Table of ionisation energy, electron affinity and band gap, films with (11-20) faces

We calculated ionisation energy, electron affinity and band gap for 11 films with (11-20) faces. The runs used LDA in PySCF. Results are in the table. The input structures had already been relaxed using PBEsol.

```
crystal           crystal structure                     film  ionisation energy (eV)  electron affinity (eV)  band gap (eV)
CdS(11-20)                NiAs type                   11.5 Å                    6.33                   5.370          0.960
Al2InAsP2(11-20)               P3m1                    6.0 Å                    5.72                   5.255          0.468
Hg2Pb3Te5(11-20)                  –  11 Å, Hg at the surface                    5.04                   4.871          0.168
In2CS(11-20)                   P3m1                    7.6 Å                    5.30                   4.851          0.452
AlBSbAs(11-20)                 P3m1                    7.5 Å                    4.63                   4.384          0.251
SnPbTeSe(11-20)                 R3m                    8.8 Å                    4.86                   4.153          0.706
HgSe(11-20)                wurtzite                    4.3 Å                    5.56                   4.065          1.498
Cd2SeS(11-20)                  P3m1                    4.2 Å                    6.17                   3.899          2.270
SnPbSeS(11-20)                  R3m                    4.2 Å                    4.95                   3.728          1.220
Pb2SeS(11-20)                  R-3m                    4.2 Å                    5.03                   3.547          1.480
Si2GeSn(11-20)                  R3m          4.1 Å, H-capped                    5.00                   2.940          2.055
```

The band gap of Cd2SeS(11-20) is the largest in the set (2.270 eV). The band gap of Hg2Pb3Te5(11-20) is the smallest (0.168 eV). Sorting by band gap roughly reverses the order by electron affinity. A larger band gap mostly means a smaller electron affinity. The trend fails for CdS(11-20) and AlBSbAs(11-20). Of the two, CdS(11-20) has the larger band gap, at 0.960 eV against 0.251 eV. Yet its electron affinity of 5.370 eV is larger than the 4.384 eV of AlBSbAs(11-20). Mean band gap: 1.435 eV for the 5 crystals that contain selenium, 0.726 eV for the rest.